### The minimum direct gap and ionisation energy of films with (001) faces from calculation

This table covers 7 films with (001) faces. For each of them it gives the minimum direct gap and ionisation energy. The values come from PBE0@PBE calculations run in GPAW 26.7.0. Structures were not relaxed in this step. They had been relaxed beforehand with r2SCAN.

| crystal | crystal structure | film | minimum direct gap (eV) | ionisation energy (eV) |
|---|---|---|---|---|
| PbSe(001) | rock salt | 15.4 Å | 1.74 | 5.046 |
| Li4HN(001) | I4_1/a | 7.4 Å | 2.77 | 3.577 |
| SnO2(001) | P4_2/mnm | 6.4 Å | 3.17 | 8.645 |
| AlGaInN3(001) | P2_1 | 9.8 Å | 3.48 | 7.304 |
| MgGeO2(001) | Pnma | 5.0 Å | 5.35 | 7.080 |
| BaBr2(001) | Pnma | 9.9 Å | 6.49 | 7.804 |
| CsClO4(001) | F-43m | 12.1 Å | 8.08 | 8.746 |

The minimum direct gap ranges from 1.74 eV for PbSe(001) to 8.08 eV for CsClO4(001). The minimum direct gap and the ionisation energy tend to rise together. This holds for most, though not necessarily all, entries. An exception appears with MgGeO2(001) and SnO2(001). With 5.35 eV, MgGeO2(001) has the larger minimum direct gap, while SnO2(001) has 3.17 eV. The ionisation energy of MgGeO2(001), 7.080 eV, is lower than the 8.645 eV of SnO2(001). Split the table into the 3 crystals that contain oxygen and the others. The mean minimum direct gap is 5.53 eV in the first group. It is 3.62 eV in the second.